Shear modulus, Poisson's ratio and mean nearest-neighbour distance of crystals that contain germanium

For 9 crystals that contain germanium we calculated the shear modulus, Poisson's ratio and mean nearest-neighbour distance with SevenNet-0, using SevenNet, and the results are collected in the following table.

| crystal | structure | shear modulus (GPa) | Poisson's ratio | mean nearest-neighbour distance (Å) |
|---|---|---|---|---|
| LaIn2SiGe | I4mm | 6 | 0.44 | 2.8151 |
| CoGe2 | fluorite | 14 | 0.44 | 2.4570 |
| Na8GeSnO6 | P1 | 17 | 0.27 | 2.1463 |
| ZnGeAs2 | I-42d | 17 | 0.36 | 2.4811 |
| Si7Ge4Pb | Cm | 24 | 0.33 | 2.4163 |
| Si4GeSnO12 | C2 | 29 | 0.14 | 1.6556 |
| Fe2SiGe | P2_1 | 49 | 0.34 | 2.3321 |
| Mn2SiGe | P2_1 | 52 | 0.32 | 2.3377 |
| Co2SiGe | P2_1 | 67 | 0.33 | 2.3407 |

Crystals with a higher Poisson's ratio mostly have a larger mean nearest-neighbour distance as well. The tendency does not hold everywhere. Compare Fe2SiGe and Si7Ge4Pb: the Poisson's ratio is 0.34 for Fe2SiGe and 0.33 for Si7Ge4Pb, while the mean nearest-neighbour distance is 2.3321 Å for Fe2SiGe and 2.4163 Å for Si7Ge4Pb, so the mean nearest-neighbour distance of Fe2SiGe is smaller. LaIn2SiGe has the largest mean nearest-neighbour distance here, 2.8151 Å, while Si4GeSnO12 has the smallest mean nearest-neighbour distance, 1.6556 Å.